The table below lists the shear modulus, basal-plane thermal expansion coefficient at 300 K and longitudinal speed of sound of 6 crystals that contain gallium, calculated with PBEsol in VASP 6.6.1.

```
crystal         shear modulus (GPa)  basal-plane thermal expansion coefficient at 300 K (×10⁻⁶/K)  longitudinal speed of sound (km/s)
AlGa2N3 (P3m1)               110.15                                                          3.49                               8.076
GaAlP2 (P3m1)                 47.81                                                          3.73                               6.783
AlGa3P4 (P3m1)                49.95                                                          4.21                               6.401
AlGaF6 (R-3)                  52.97                                                         29.60                               5.339
BaGaSiH (P3m1)                42.27                                                          8.93                               4.709
GaInF6 (R-3)                  30.36                                                         34.14                               3.809
```

Crystals with a higher longitudinal speed of sound tend to have a smaller basal-plane thermal expansion coefficient at 300 K, although the trend is not strict. One departure from the trend: AlGaF6 has a higher longitudinal speed of sound than BaGaSiH (5.339 km/s versus 4.709 km/s), while its basal-plane thermal expansion coefficient at 300 K is larger (29.60 ×10⁻⁶/K versus 8.93 ×10⁻⁶/K). At the upper end of the longitudinal speed of sound values is AlGa2N3 with 8.076 km/s. At the lower end is GaInF6 with 3.809 km/s.